Crystals that contain scandium and their mean nearest-neighbour distance and bulk modulus

Here we collect 12 crystals that contain scandium. For each one the table gives the mean nearest-neighbour distance and bulk modulus, calculated with SevenNet-0 using SevenNet.

| crystal | structure | mean nearest-neighbour distance (Å) | bulk modulus (GPa) |
|---|---|---|---|
| YScN2 | C2/m | 2.31 | 184 |
| LuScNb2O8 | P2 | 1.98 | 145 |
| YScTa2O8 | P2 | 1.98 | 144 |
| ScGaCu2O4 | Imm2 | 1.90 | 137 |
| Sc2RuBiO6 | R3 | 2.10 | 131 |
| ScAlIn2O4 | P-3m1 | 2.12 | 96 |
| ScAl | CsCl type | 2.93 | 87 |
| ScHgF4 | R-3m | 2.20 | 72 |
| Sc8P3I3 | C2/m | 2.69 | 59 |
| LuScPCl | R3m | 2.65 | 39 |
| NaMg4Sc | F-43m | 3.16 | 36 |
| LiScTe2 | R3m | 2.75 | 20 |

The largest mean nearest-neighbour distance in the table belongs to NaMg4Sc (3.16 Å). The smallest mean nearest-neighbour distance belongs to ScGaCu2O4 (1.90 Å). Crystals with a higher bulk modulus tend to have a smaller mean nearest-neighbour distance, though not in every case. Not every pair follows this. For YScN2 the bulk modulus is 184 GPa and the mean nearest-neighbour distance is 2.31 Å. For ScGaCu2O4 they are 137 GPa and 1.90 Å. So the higher bulk modulus here comes with the larger mean nearest-neighbour distance. ScAl is also an exception when compared with LuScPCl. Its bulk modulus is higher, 87 GPa compared with 39 GPa, while its mean nearest-neighbour distance is larger, 2.93 Å compared with 2.65 Å. Some of these crystals exist only on paper, and calculations of this kind do not show whether they can be made.